# Table of band gap, mean nearest-neighbour distance and density for crystals of space group Ibam

I calculated the band gap, mean nearest-neighbour distance and density of 11 crystals of space group Ibam with r2SCAN, using VASP 6.6.1, and the table lists the results. The mean atomic mass in the table is not a result of the calculations. It follows directly from the formula.

\begin{tabular}{lrrrr}
\hline
crystal & band gap (eV) & mean nearest-neighbour distance (Å) & mean atomic mass (u) & density (g/cm³) \\
\hline
Na2SnAs2 & 1.01 & 2.74 & 63 & 3.711 \\
K2SnAs2 & 1.32 & 2.93 & 69 & 3.390 \\
Y2Br3N & 3.38 & 2.58 & 72 & 4.891 \\
Rb2SnAs2 & 1.18 & 3.01 & 88 & 3.954 \\
Zr & 0.00 & 3.02 & 91 & 6.457 \\
WSiGe & 0.00 & 2.61 & 95 & 11.057 \\
Cs2MnSe2 & 2.12 & 3.02 & 96 & 4.258 \\
Cs2SnAs2 & 1.26 & 3.11 & 107 & 4.370 \\
Cs2MnTe2 & 1.94 & 3.22 & 115 & 4.265 \\
Sr2Au3PdGe4 & 0.00 & 2.73 & 116 & 9.182 \\
W & 0.00 & 2.62 & 184 & 18.653 \\
\hline
\end{tabular}

A higher mean atomic mass mostly goes with a higher density in this table. Compare Cs2MnSe2 and Y2Br3N. Although the mean atomic mass of Cs2MnSe2 (96 u) is higher than that of Y2Br3N (72 u), the density of Cs2MnSe2 (4.258 g/cm³) is lower than that of Y2Br3N (4.891 g/cm³). Density is mean atomic mass over volume per atom. The volume per atom of Cs2MnSe2 is 37.33 Å³, that of Y2Br3N is 24.42 Å³, and this difference more than makes up for the heavier atoms of Cs2MnSe2. I also find the tendency broken by Cs2MnTe2 and Zr. The mean atomic mass of Cs2MnTe2 is higher, 115 u compared with 91 u for Zr, but its density is lower, at 4.265 g/cm³ against 6.457 g/cm³. Although the atoms of Cs2MnTe2 are heavier than those of Zr, each occupies 44.85 Å³ against 23.46 Å³. That is why Cs2MnTe2 is the less dense crystal.